Calculated change in volume per atom, distance to the site's neighbours and gap between filled and empty levels of arsenic-doped crystals that contain nitrogen

Here we look at 15 arsenic-doped crystals that contain nitrogen. Their change in volume per atom, distance to the site's neighbours and gap between filled and empty levels were calculated in VASP 6.6.1 with PBEsol, and the table below shows the results.

\begin{tabular}{lrrrrr}
\hline
crystal & crystal structure & defect & change in volume (\%) & mean distance to neighbours (Å) & gap between filled and empty levels (eV) \\
\hline
InN & wurtzite & As-doped, cell of 36 atoms & 3.443 & 2.4959 & 0.0 \\
AlGa3P2N2 & Pm & As-doped, cell of 32 atoms & 0.762 & 2.3624 & 0.0 \\
Al2GaIn3N6 & P3m1 & As-doped, cell of 36 atoms & 3.769 & 2.4232 & 0.0 \\
Ga3P2N & P3m1 & As-doped, cell of 24 atoms & 5.021 & 2.4377 & 0.0 \\
CuSeCN & R3m & As-doped, cell of 32 atoms & -0.661 & 1.8777 & 0.0 \\
GeN2 & Pa-3 & As-doped, cell of 24 atoms & 2.423 & 2.0928 & 0.0 \\
Al2GaInN4 & I-4 & As-doped, cell of 32 atoms & 1.835 & 2.0705 & 0.3 \\
Ca3SbN & Pm-3m & As-doped, cell of 35 atoms & -0.871 & 3.3609 & 0.4 \\
ScIn3N4 & P-43m & As-doped, cell of 32 atoms & 3.749 & 2.5183 & 0.5 \\
Al2GaN3 & P3m1 & As-doped, cell of 24 atoms & 7.422 & 2.2300 & 0.5 \\
YGa4InN6 & P3m1 & As-doped, cell of 36 atoms & 3.818 & 2.4161 & 0.8 \\
AlN & zinc blende & As-doped, cell of 32 atoms & 5.359 & 2.2576 & 1.4 \\
AlGa5N6 & R3 & As-doped, cell of 48 atoms & 3.165 & 2.2648 & 1.7 \\
GaAlN2 & Pmn2\_1 & As-doped, cell of 32 atoms & 4.931 & 2.2709 & 2.0 \\
Mg3MoN4 & Pmn2\_1 & As-doped, cell of 32 atoms & 4.633 & 2.4625 & 2.1 \\
\hline
\end{tabular}

A plot of the distance to the site's neighbours against the gap between filled and empty levels would show the points scattered without a clear trend. Of all the crystals here, As-doped Ca3SbN has the largest distance to the site's neighbours (3.3609 Å), while As-doped CuSeCN has the smallest (1.8777 Å).